## Results for crystals that contain platinum: density and mean nearest-neighbour distance

Below are calculated values for 11 crystals that contain platinum. The table gives the density and mean nearest-neighbour distance, computed with PBE+D3(BJ) in the unnamed code. The mean atomic mass is not a result of the calculations. It follows from the formula.

| crystal | density (g/cm³) | mean atomic mass (u) | mean nearest-neighbour distance (Å) |
|---|---|---|---|
| Pt3Te4 (R-3m) | 11.28 | 156.5 | 2.649 |
| PtSnTe4 (C2/m) | 8.37 | 137.4 | 2.772 |
| PdPtTe4 (P2/m) | 9.34 | 135.3 | 2.700 |
| Pt3Te2Se4 (P3m1) | 10.09 | 128.5 | 2.583 |
| PdPtTe2Se2 (P2/m) | 9.02 | 119.1 | 2.596 |
| PtTeS (P2_1/m) | 9.41 | 118.2 | 2.500 |
| PtAs2 (P-3m1) | 10.59 | 115.0 | 2.532 |
| HfPtSe3S (P3m1) | 8.07 | 107.1 | 2.550 |
| ZrPtSe4 (P2/c) | 7.40 | 100.4 | 2.567 |
| Pt2Mo2TeSe4S3 (P3m1) | 7.93 | 93.5 | 2.497 |
| PdPtCl4 (Pc) | 5.38 | 73.9 | 2.311 |

The mean nearest-neighbour distance is largest for PtSnTe4 (2.772 Å) and smallest for PdPtCl4 (2.311 Å). Crystals with a larger mean nearest-neighbour distance mostly have a higher mean atomic mass as well. Compare ZrPtSe4 with PtTeS. The mean nearest-neighbour distance is 2.567 Å for ZrPtSe4 and 2.500 Å for PtTeS. The mean atomic mass is 100.4 u for ZrPtSe4 and 118.2 u for PtTeS, so it is lower for the crystal with the larger mean nearest-neighbour distance.